Calculated lattice parameter b, lattice parameter c, density and volume per atom of crystals of space group Cm that contain phosphorus

The following table gives calculated values for the lattice parameter b, lattice parameter c, density and volume per atom of 6 crystals of space group Cm that contain phosphorus. All values come from rev-vdW-DF2 calculations performed in CP2K.

| crystal | b (Å) | c (Å) | density (g/cm³) | volume per atom (Å³) |
|---|---|---|---|---|
| AlB3P2N2 | 3.052 | 5.3168 | 3.0 | 10.2 |
| GaB3P2N2 | 3.067 | 5.3444 | 3.8 | 10.4 |
| InB3P2N2 | 3.151 | 5.5180 | 4.3 | 11.4 |
| In2B2PN3 | 3.299 | 5.5322 | 5.4 | 12.5 |
| NbAsP | 3.351 | 7.7126 | 6.4 | 17.3 |
| NbWAsP3 | 3.286 | 7.5922 | 7.6 | 16.1 |

The lattice parameter c is largest for NbAsP, with 7.7126 Å, and smallest for AlB3P2N2, with 5.3168 Å. The ranking by volume per atom coincides entirely with the ranking by lattice parameter c. A steady rise in the lattice parameter c is seen down the group in the series AlB3P2N2 5.3168 Å, GaB3P2N2 5.3444 Å, InB3P2N2 5.5180 Å.